**Calculated electron affinity, ionisation energy and band gap of films with (100) faces that contain oxygen**

The table lists 10 films with (100) faces that contain oxygen with their electron affinity, ionisation energy and band gap, calculated with LAK in VASP 6.6.1. The calculations used structures previously relaxed with PBEsol.

```json
[
  {"crystal": "RbTlO(100)", "crystal structure": "P4/nmm", "film": "12.7 Å", "electron affinity (eV)": 2.91, "ionisation energy (eV)": 3.65, "band gap (eV)": 0.74},
  {"crystal": "Hf2SeO3(100)", "crystal structure": "–", "film": "10 Å, Se at the surface", "electron affinity (eV)": 4.65, "ionisation energy (eV)": 5.95, "band gap (eV)": 1.30},
  {"crystal": "CaMnO3(100)", "crystal structure": "Pnma", "film": "5.3 Å", "electron affinity (eV)": 4.54, "ionisation energy (eV)": 5.93, "band gap (eV)": 1.39},
  {"crystal": "LiGaO2(100)", "crystal structure": "Pna2_1", "film": "13.5 Å", "electron affinity (eV)": 3.44, "ionisation energy (eV)": 6.01, "band gap (eV)": 2.57},
  {"crystal": "GeO2(100)", "crystal structure": "rutile", "film": "11.1 Å", "electron affinity (eV)": 5.95, "ionisation energy (eV)": 8.93, "band gap (eV)": 2.99},
  {"crystal": "ZrO2(100)", "crystal structure": "P4_2/nmc", "film": "5.4 Å", "electron affinity (eV)": 1.98, "ionisation energy (eV)": 5.02, "band gap (eV)": 3.04},
  {"crystal": "NaNO2(100)", "crystal structure": "Imm2", "film": "3.5 Å", "electron affinity (eV)": 2.77, "ionisation energy (eV)": 6.14, "band gap (eV)": 3.37},
  {"crystal": "ZrHfO4(100)", "crystal structure": "Pmmn", "film": "7.1 Å", "electron affinity (eV)": 2.07, "ionisation energy (eV)": 6.16, "band gap (eV)": 4.09},
  {"crystal": "HfO2(100)", "crystal structure": "P4_2/nmc", "film": "7.1 Å", "electron affinity (eV)": 1.82, "ionisation energy (eV)": 6.14, "band gap (eV)": 4.32},
  {"crystal": "SiO2(100)", "crystal structure": "rutile", "film": "12.6 Å", "electron affinity (eV)": 3.49, "ionisation energy (eV)": 9.11, "band gap (eV)": 5.62}
]
```

Band gap: maximum for SiO2(100) (5.62 eV), minimum for RbTlO(100) (0.74 eV). Where the band gap is larger, the ionisation energy is mostly higher too. HfO2(100) and GeO2(100) run against this. HfO2(100) has the larger band gap (4.32 eV against 2.99 eV), but its ionisation energy, 6.14 eV, is lower than the 8.93 eV of GeO2(100).